Maximum shift of a host atom, outward shift of the neighbours and defect formation energy of point defects in crystals that contain phosphorus

This table lists maximum shift of a host atom, outward shift of the neighbours and defect formation energy for 13 point defects in crystals that contain phosphorus, all calculated with SevenNet-0+D3(BJ) in SevenNet 0.13.0.

```
crystal      crystal structure                                                                                                     defect  max. shift of a host atom (Å)  mean outward shift of neighbours (Å)  defect formation energy (eV)
AlInP2                   P-4m2                                                                         P-on-Al antisite, cell of 32 atoms                          0.071                                 -0.07                           1.7
AlGaPN                    P3m1                         N vacancy (next to 4 Al), −1% biaxial strain in the (0001) plane, cell of 31 atoms                          0.143                                  0.06                           4.5
Al5GaP6                   C222                                                 Al-on-P antisite (next to 3 Al and 1 Ga), cell of 24 atoms                          0.204                                  0.17                           2.7
Al2Ga4InP7                 R3m                                                           In-on-P antisite (site 3 of 7), cell of 42 atoms                          0.254                                  0.25                           2.6
AlGaInP3                    Cm  In-on-P antisite (next to 2 Al, 1 Ga and 1 In), +1.6% biaxial strain in the (100) plane, cell of 36 atoms                          0.271                                  0.23                           2.2
Al2SbP                     R3m                                                 Sb-on-Al antisite (next to 3 P and 1 Sb), cell of 28 atoms                          0.286                                  0.24                           1.3
Al2GaP3                   P3m1                                                        P vacancy (next to 1 Al and 3 Ga), cell of 23 atoms                          0.345                                 -0.30                           3.0
GaAlP2                      Pm                                                                 Ga vacancy (site 3 of 3), cell of 23 atoms                          0.361                                 -0.30                           3.0
AlGaAsP                    R3m                                                                               As vacancy, cell of 27 atoms                          0.462                                 -0.43                           3.0
Zn3P2S8                  P-4n2                                                                 Zn vacancy (site 1 of 2), cell of 25 atoms                          0.748                                  0.15                           2.3
Ga3In2P3S3                Pmm2                                                         Ga vacancy (next to 3 P and 1 S), cell of 32 atoms                          0.962                                 -0.44                           2.7
SiP2                      Pbam                                                                 Si vacancy (site 1 of 2), cell of 47 atoms                          1.259                                 -0.31                           1.2
Al5Ga3Sb4P4                R3m                                                                 Al vacancy (site 3 of 5), cell of 47 atoms                          2.038                                 -0.46                           1.9
```

Crystals with a larger outward shift of the neighbours mostly have a smaller maximum shift of a host atom. The Sb-on-Al antisite in Al2SbP and the P-on-Al antisite in AlInP2 don't follow the trend. The outward shift of the neighbours of the Sb-on-Al antisite in Al2SbP is 0.24 Å, that of the P-on-Al antisite in AlInP2 -0.07 Å, yet the Sb-on-Al antisite in Al2SbP has the larger maximum shift of a host atom: 0.286 Å against 0.071 Å. If you split off the 10 crystals that contain aluminium, their average maximum shift of a host atom is 0.443 Å, compared with 0.990 Å for the others. The largest maximum shift of a host atom in the table belongs to the Al vacancy in Al5Ga3Sb4P4, at 2.038 Å, and the smallest to the P-on-Al antisite in AlInP2, at 0.071 Å.